## Films with (11-20) faces compared by ionisation energy, electron affinity and band gap

The table below lists the ionisation energy, electron affinity and band gap of 14 films with (11-20) faces, as calculated with HSE06 in VASP. Before these calculations, the structures were relaxed with r2SCAN.

| crystal | crystal structure | film | ionisation energy (eV) | electron affinity (eV) | band gap (eV) |
|---|---|---|---|---|---|
| Zr2HfS6(11-20) | P-3m1 | 7.0 Å | 6.3 | 4.44 | 1.903 |
| In3P2N(11-20) | P3m1 | 5.9 Å | 5.6 | 4.24 | 1.349 |
| CdPb4Te4S(11-20) | R3m | 6.6 Å | 4.9 | 4.11 | 0.766 |
| Al4Sb3As(11-20) | R3m | 8.5 Å | 5.4 | 3.92 | 1.484 |
| Cd2TeS(11-20) | R3m | 8.7 Å | 6.1 | 3.81 | 2.248 |
| Sn3Te2Se(11-20) | P-3m1 | 8.7 Å | 4.8 | 3.75 | 1.075 |
| CdSiSbN(11-20) | P3m1 | 9.8 Å | 5.1 | 3.70 | 1.434 |
| Al4GaSb2As3(11-20) | R3m | 4.2 Å | 5.8 | 3.46 | 2.377 |
| ZnMoN2(11-20) | P6_3/mmc | 5.8 Å | 4.2 | 3.44 | 0.801 |
| Al3SbAs2(11-20) | P3m1 | 4.1 Å | 6.0 | 3.44 | 2.525 |
| Al3GaO6(11-20) | R-3 | 4.9 Å | 8.5 | 3.38 | 5.153 |
| CdPbTeSe(11-20) | R3m | 4.3 Å | 5.6 | 3.16 | 2.395 |
| ScInO3(11-20) | P3m1 | 11.8 Å | 6.1 | 2.57 | 3.519 |
| LaLuO3(11-20) | P3m1 | 5.6 Å | 4.9 | 1.32 | 3.604 |

As a rule, though not always, the crystals whose band gap is larger are those whose electron affinity is smaller. An exception is Zr2HfS6(11-20): its band gap is larger than that of ZnMoN2(11-20) (1.903 eV against 0.801 eV), yet its electron affinity is larger (4.44 eV against 3.44 eV). Averaged over the 3 crystals that contain oxygen, the electron affinity is 2.42 eV. Over the remaining crystals it is 3.77 eV.